### Results for crystals that contain nickel: maximum zone-centre phonon frequency without LO shift, Young's modulus, bulk modulus and minimum optical phonon frequency

Here we report calculated maximum zone-centre phonon frequency without LO shift, Young's modulus, bulk modulus and minimum optical phonon frequency for 9 crystals that contain nickel. All values come from MACE-MPA-0 calculations run in MACE.

| crystal | structure | max. phonon at Γ, no LO shift (cm⁻¹) | Young's modulus (GPa) | bulk modulus (GPa) | min. optical phonon at Γ (cm⁻¹) |
|---|---|---|---|---|---|
| MnFe2NiB4 | Pm | 706.0 | 332.58 | 219 | 144 |
| FeCo2Ni4Pt | P-4m2 | 241.6 | 265.25 | 211 | 118 |
| Co2Ni2Cu | Immm | 251.8 | 236.70 | 188 | 117 |
| Co2NiCu2 | Imm2 | 249.6 | 211.71 | 174 | 106 |
| Ta2Ni3 | P4/nmm | 203.0 | 199.68 | 178 | 58 |
| NiPd3Pt4Si8 | Pm | 373.8 | 177.82 | 169 | 48 |
| CeNi4Sn | Cmmm | 296.8 | 136.88 | 127 | 60 |
| NiCu2Hg | P4/mmm | 197.4 | 124.62 | 124 | 94 |
| CoNiF4 | Cmmm | 447.2 | 105.91 | 95 | 66 |

Looking at the Young's modulus, the largest value belongs to MnFe2NiB4 (332.58 GPa) and the smallest to CoNiF4 (105.91 GPa). The Young's modulus and the bulk modulus largely go together in this set: a higher Young's modulus usually comes with a higher bulk modulus. One departure concerns Co2NiCu2 and Ta2Ni3. With 211.71 GPa, Co2NiCu2 has a higher Young's modulus than Ta2Ni3 with 199.68 GPa, but its bulk modulus is lower: 174 GPa compared with 178 GPa.